**Calculated density of states near the Fermi level and shear modulus of crystals of two elements**

For 12 crystals of two elements, the density of states near the Fermi level and shear modulus were calculated with VASP at the PBEsol level and are given in the table.

| crystal | structure | DOS within 0.2 eV of the Fermi level (states/eV per atom) | shear modulus (GPa) |
|---|---|---|---|
| TaAs2 | I4/mmm | 0.438 | 92.14 |
| Be2B | antifluorite | 0.248 | 113.98 |
| Ti3Ag | Cu3Au type | 1.786 | 19.80 |
| NaCu2 | cubic Laves | 0.276 | 37.30 |
| In2Pd | antifluorite | 0.378 | 27.47 |
| AlCo3 | Cu3Au type | 1.583 | 49.67 |
| Ta3Al5 | Pmmm | 0.497 | 77.50 |
| Rh5Mo | P-62m | 1.115 | 138.21 |
| LiCd | Fd-3m | 0.326 | 18.00 |
| Al2Ni | Cmcm | 0.421 | 31.81 |
| Cu2Ge | antifluorite | 0.375 | 20.45 |
| Hf3Zn | Pmm2 | 0.879 | 39.92 |

The shear modulus is highest for Rh5Mo (138.21 GPa) and lowest for LiCd (18.00 GPa). The values show no clear connection between density of states near the Fermi level and shear modulus.